The table lists 16 crystals that contain iron with their maximum atomic spin moment and degree of spin polarisation near the Fermi level, calculated with r2SCAN in VASP. Before these calculations, the crystal structures had been relaxed with PBEsol. The mean atomic mass is not a result of the calculations. It follows from the formula.

```
crystal              max. spin moment of an atom (μB)  mean atomic mass (u)  degree of spin polarisation (%)
FeNiB2 (Amm2)                                    1.53                  34.0                             17.8
Ta2FeRu (P4/mmm)                                 1.87                 129.7                             38.9
Mn3Fe3Si2 (P-6m2)                                2.15                  48.6                             14.1
Fe3Co3Pb2C2 (P-4m2)                              2.19                  78.3                             35.2
Fe3Ge (Fm-3m)                                    2.62                  60.0                             43.1
MnFeSi (P6_3/mmc)                                2.65                  46.3                             48.3
SrFeNO2 (P4/mmm)                                 2.68                  37.9                             40.0
FeCo (I4_1/amd)                                  2.76                  57.4                             72.8
Mn2FeNi (P2/m)                                   2.80                  56.1                              1.1
Fe2CoPd (P-6m2)                                  3.00                  69.3                             71.4
FeCoNiPd (Pmm2)                                  3.01                  70.0                             61.8
Fe2CoNi (Heusler)                                3.03                  57.3                             78.5
Fe2PdPt (Cmmm)                                   3.17                 103.3                             53.0
MnFeCoNi (P2/m)                                  3.26                  57.1                             53.8
Fe2Ni3Au3 (Pmmm)                                 3.29                 109.8                             70.3
FeRuSb2O6 (R3)                                   3.93                  49.6                             67.6
```

The largest maximum atomic spin moment belongs to FeRuSb2O6, at 3.93 μB. The smallest belongs to FeNiB2, at 1.53 μB. Crystals with a larger maximum atomic spin moment mostly have a higher degree of spin polarisation near the Fermi level as well. Fe2PdPt and FeCo go against this tendency: Fe2PdPt has the larger maximum atomic spin moment (3.17 μB against 2.76 μB), yet its degree of spin polarisation near the Fermi level, 53.0 %, is lower than that of FeCo, 72.8 %. Mn2FeNi and Ta2FeRu also do not follow the rule. Judged by maximum atomic spin moment, Mn2FeNi ranks above Ta2FeRu (2.80 μB against 1.87 μB), whereas its degree of spin polarisation near the Fermi level is lower than that of Ta2FeRu, at 1.1 % compared with 38.9 %. With maximum atomic spin moments of 2.76 μB and 2.80 μB, FeCo and Mn2FeNi are almost equal in this respect. Their degrees of spin polarisation near the Fermi level, 72.8 % and 1.1 %, are not.